Let's start with the table. It holds the ionisation energy, minimum direct gap and electron affinity of 8 films with (001) faces, all computed with PBE in GPAW.

| crystal | crystal structure | film | ionisation energy (eV) | minimum direct gap (eV) | electron affinity (eV) |
|---|---|---|---|---|---|
| KClO4(001) | Pnma | 3.7 Å | 7.239 | 5.446 | 1.8 |
| RbI(001) | – | 8 Å, Rb at the surface | 5.617 | 3.815 | 1.8 |
| ScTaO4(001) | P2/c | 10.3 Å | 6.712 | 3.307 | 3.4 |
| AlGaS3(001) | C2/m | 6.9 Å | 6.647 | 2.104 | 4.8 |
| Ag2SO4(001) | Fddd | 15.3 Å | 6.062 | 1.232 | 4.8 |
| Si(001) | diamond | 13.7 Å, H-capped | 4.936 | 1.038 | 3.9 |
| CdSnO3(001) | C2/m | 14.4 Å | 7.131 | 0.951 | 6.2 |
| MoSBr(001) | F-43m | 15.1 Å | 4.968 | 0.530 | 4.4 |

The minimum direct gap spans from 0.530 eV for MoSBr(001) up to 5.446 eV for KClO4(001). In general, a larger minimum direct gap comes with a smaller electron affinity in this table, with some exceptions. AlGaS3(001) and Si(001) go against the trend. AlGaS3(001) has the larger minimum direct gap of the two (2.104 eV versus 1.038 eV), but its electron affinity of 4.8 eV is larger than the 3.9 eV we get for Si(001). If we split the table, the 3 crystals that contain sulfur average 1.289 eV in minimum direct gap, and the others average 2.911 eV.